## Point defects in crystals that contain germanium: change in volume per atom and distance to the site's neighbours

Listed below are 13 point defects in crystals that contain germanium with their change in volume per atom and distance to the site's neighbours, as calculated with r2SCAN+rVV10 in the unnamed plane-wave code.

```
crystal      crystal structure                                           defect  change in volume (%)  mean distance to neighbours (Å)
GeSb2Te4                   R3m                       Mn-doped, cell of 28 atoms                -2.421                             2.93
Si6Ge3Sn                  Imm2                       As-doped, cell of 30 atoms                 0.148                             2.45
Ge2Sb2Te5                P-3m1                                         7.14% Pb                -1.257                             3.18
Ti3WSi3Ge                   Pm                                         8.33% Al                 0.319                             2.78
FeCo2Ge                Heusler                       Ga-doped, cell of 32 atoms                -0.339                             2.48
Ti2SiGe                   Pmmm                                         12.5% Ga                 0.220                             2.80
Ta2W3Si8Ge2               Fmm2                                           25% Ga                 0.077                             2.67
Al6Ge5                    R-3c                       Si-doped, cell of 44 atoms                -0.162                             2.54
Ge3N4                   P6_3/m                                         16.7% Ni                 0.469                             1.85
GeSb2Te2Se2                R3m                                           25% As                -2.098                             2.73
Ge2As2Te5                P-3m1                                           25% Sb                 2.415                             3.05
Si2GeSn                     Pm  25% Pb, +1.5% biaxial strain in the (010) plane                 0.349                             2.65
SiGe               zinc blende                       Ni-doped, cell of 54 atoms                -0.489                             2.30
```

The distance to the site's neighbours of a crystal here gave no useful indication of its change in volume per atom.